The table below lists the Debye temperature, Young's modulus, density and Poisson's ratio of 6 crystals of 5 elements, calculated with SevenNet-0 in SevenNet 0.13.0.

| crystal | structure | elastic Debye temperature (K) | Young's modulus (GPa) | density (g/cm³) | Poisson's ratio |
|---|---|---|---|---|---|
| Li2MgPbP2O8 | P-3 | 451 | 109.32 | 4.608 | 0.2831 |
| LiTaNbAgO6 | C2 | 244 | 49.13 | 5.897 | 0.3889 |
| Li2MgSnSe3S | Pc | 210 | 31.40 | 3.461 | 0.3183 |
| Ti2Ta2NbVC6 | Amm2 | 580 | 337.09 | 8.783 | 0.3130 |
| Li2Pd4BiAsO8 | P4mm | 246 | 54.14 | 6.654 | 0.3386 |
| Na3LiH8Cl4O4 | C2/m | 338 | 26.68 | 1.755 | 0.2768 |

The density ranges from 1.755 g/cm³ for Na3LiH8Cl4O4 up to 8.783 g/cm³ for Ti2Ta2NbVC6. In general, where the Young's modulus is higher, the density is higher too, with some exceptions. Li2MgPbP2O8 and LiTaNbAgO6 go against this: Li2MgPbP2O8 has a Young's modulus of 109.32 GPa and LiTaNbAgO6 one of 49.13 GPa, but the density is 4.608 g/cm³ for Li2MgPbP2O8 and 5.897 g/cm³ for LiTaNbAgO6, so that of Li2MgPbP2O8 is lower. Calculations of this type leave open whether every one of these crystals can be made, and some have only ever existed on paper.